Below are 14 point defects in crystals that contain tellurium with their change in volume per atom and distance to the site's neighbours. We computed them with PBE, using GPAW.

| crystal | crystal structure | defect | change in volume (%) | mean distance to neighbours (Å) |
|---|---|---|---|---|
| ReTeS | F-43m | In-doped, cell of 24 atoms | 6.941 | 2.6505 |
| GeSnTeSe | R3m | 25% Br | 2.751 | 3.1129 |
| LiSnTeSe | R3m | 14.3% Br | 2.180 | 2.9892 |
| InCuTeS | I2_12_12_1 | 12.5% Sn | 0.761 | 2.7915 |
| Ca3TeC | Pm-3m | Br-doped, cell of 35 atoms | 0.255 | 3.6236 |
| Ga7Te10 | R32 | Cl-doped, cell of 34 atoms | 0.046 | 2.4206 |
| TaTe4 | Cccm | Ti-doped, cell of 30 atoms | 0.034 | 2.8800 |
| Hg3Te2S | P3m1 | Cd-doped, cell of 24 atoms | -0.206 | 2.8260 |
| K2MnTe2 | Ibam | 25% Sb | -0.728 | 2.6681 |
| Cd5HgTe3S3 | P3m1 | As-doped, cell of 36 atoms | -1.423 | 2.6049 |
| Cs2TeCl6 | Fm-3m | Tl-doped, cell of 36 atoms | -1.650 | 3.7322 |
| ZnTe | zinc blende | 6.25% As | -1.674 | 2.4347 |
| GeSn2Te2Se | P3m1 | 25% In | -2.142 | 3.1660 |
| ZnHg2Te2Se | I-4m2 | 10% P | -2.571 | 2.4287 |

In-doped ReTeS has the largest change in volume per atom, at 6.941 %. ZnHg2Te2Se with 10% P has the smallest change in volume per atom, at -2.571 %. Knowing the distance to the site's neighbours of a crystal here does not tell much about its change in volume per atom. With 2.6505 Å and 2.6049 Å, In-doped ReTeS and As-doped Cd5HgTe3S3 are nearly equal in distance to the site's neighbours. Their change in volume per atom is not: 6.941 % versus -1.423 %.